The table below collects the formation energy and transverse speed of sound for 9 crystals of space group Pmmm. Every value comes from a PET-OMAD-S calculation carried out in UPET 0.3.1.

| crystal | formation energy (eV/atom) | transverse speed of sound (km/s) |
|---|---|---|
| LiYAuP2 | -0.855 | 2.301 |
| LiLaGeP2 | -0.749 | 1.940 |
| Ta2SiGe | -0.198 | 2.256 |
| ZrTaSi2 | -0.429 | 2.553 |
| AlGaCu | -0.007 | 2.533 |
| NbPtSi2 | -0.611 | 2.461 |
| ZrNbSi2 | -0.504 | 2.923 |
| ZrVSi2 | -0.413 | 3.274 |
| Hf3Ti5N8 | -1.928 | 4.141 |

The transverse speed of sound is highest for Hf3Ti5N8, with 4.141 km/s, and lowest for LiLaGeP2, with 1.940 km/s. The transverse speeds of sound do not follow the formation energies in any clear way across this set. In the series ZrVSi2 3.274 km/s, ZrNbSi2 2.923 km/s, ZrTaSi2 2.553 km/s, where only one element changes as it moves down its group, the transverse speed of sound falls at every step.